**Elastic constant C44, volume per atom, elastic constant C11 and elastic constant C13 of crystals of three elements**

This table collects elastic constant C44, volume per atom, elastic constant C11 and elastic constant C13 for 11 crystals of three elements, each calculated with MACE-MPA-0 in MACE.

```
crystal   structure  C44 (GPa)  volume per atom (Å³)  C11 (GPa)  C13 (GPa)
In2SbP          R3m       16.0                  31.2       80.5         31
ScAuS2         R-3m       15.4                  23.0       81.2         66
Si12Sn3C       P3m1       29.8                  21.3      114.1         35
MnNiS2         R-3m       42.6                  14.9      124.2         62
V3Zn8Ag      P4/mmm       84.0                  14.5      157.3         95
Ni3PdSi8     P4/mmm       26.5                  14.2      199.0        131
Al2PtRh      P4/mmm       82.7                  14.1      170.0        178
VSiGe          P4mm      116.0                  13.7      227.3         85
TaSi4C5        P3m1       85.7                  11.3      376.4        101
TiTaN2          P-6       99.9                  10.7      416.7        164
CeY2H9        P-3m1       40.4                   9.1      209.3         28
```

On the whole, elastic constant C44 follows elastic constant C11: where the elastic constant C11 is higher, the elastic constant C44 tends to be higher. The trend does not hold for Ni3PdSi8 and MnNiS2. Although the elastic constant C11 of Ni3PdSi8 is higher (199.0 GPa versus 124.2 GPa), its elastic constant C44 is lower (26.5 GPa versus 42.6 GPa). The highest elastic constant C44 in the table belongs to VSiGe, at 116.0 GPa, and the lowest to ScAuS2, at 15.4 GPa.